For 11 crystals that contain sulfur, the minimum direct gap, effective electron mass, formation energy and effective hole mass given below were calculated with HSE06 using the unnamed plane-wave code.

| crystal | minimum direct gap (eV) | electron mass (mₑ) | formation energy (eV/atom) | hole mass (mₑ) |
|---|---|---|---|---|
| LiCdAgSiS4 (I-4) | 3.12 | 0.272 | −0.84 | 1.08 |
| NaCdAgSiS4 (I-4) | 2.93 | 0.261 | −0.78 | 1.22 |
| In2Cu2Te3S (C2) | 1.02 | 0.098 | −0.46 | 0.25 |
| TiZnCu2Se2S2 (Fmm2) | 1.62 | 1.126 | −0.82 | 0.84 |
| Cu2B2Te3S (C2) | 1.63 | 0.375 | −0.05 | 0.24 |
| AlGaCu2SeS3 (P1) | 2.38 | 0.207 | −0.82 | 0.55 |
| Li2GaInS4 (I-4) | 3.69 | 0.330 | −1.12 | 0.69 |
| ZnS (zinc blende) | 3.30 | 0.196 | −0.97 | 0.40 |
| Ga2CuPS2 (I-4m2) | 1.59 | 0.199 | −0.65 | 0.40 |
| AlGaIn2S4 (I-42m) | 0.68 | 0.192 | −0.74 | 0.46 |
| MgHgS2 (P3m1) | 1.73 | 0.163 | −0.90 | 0.41 |

A higher formation energy tends to go with a smaller minimum direct gap, although not in every case. Cu2B2Te3S has a higher formation energy than AlGaIn2S4 (−0.05 eV/atom against −0.74 eV/atom), yet its minimum direct gap is larger, at 1.63 eV against 0.68 eV. Of all entries, the highest formation energy belongs to Cu2B2Te3S (−0.05 eV/atom) and the lowest formation energy to Li2GaInS4 (−1.12 eV/atom).